Volume per atom, density and formation energy of crystals that contain oxygen

The values of volume per atom, density and formation energy in this table are calculated, not measured. They come from MACE-MPA-0 runs in MACE for 6 crystals that contain oxygen.

```
crystal,volume per atom (Å³),density (g/cm³),formation energy (eV/atom)
ZrSn3O8 (P3m1),30.561,2.6,-1.8615
Y2Sc4O9 (R3),12.268,4.5,-3.5987
In2Si2O7 (C2/m),12.439,4.8,-2.4114
SiGeSn4O8 (P3m1),16.741,5.0,-1.5936
HfGeO4 (P-4m2),10.784,8.1,-2.5264
Hf3SnO8 (P-4m2),11.354,9.5,-3.1698
```

The volume per atom ranges from 10.784 Å³ for HfGeO4 to 30.561 Å³ for ZrSn3O8. The formation energy and the volume per atom tend to rise together. Some crystals do not follow this.

HfGeO4 and Y2Sc4O9 do not fit the tendency. The formation energy is -2.5264 eV/atom for HfGeO4 and -3.5987 eV/atom for Y2Sc4O9. The volume per atom is 10.784 Å³ for HfGeO4 and 12.268 Å³ for Y2Sc4O9, so the volume per atom of HfGeO4 is smaller. Split the table into the 3 crystals that contain tin and the rest. The mean volume per atom is 19.552 Å³ for the first group and 11.830 Å³ for the second.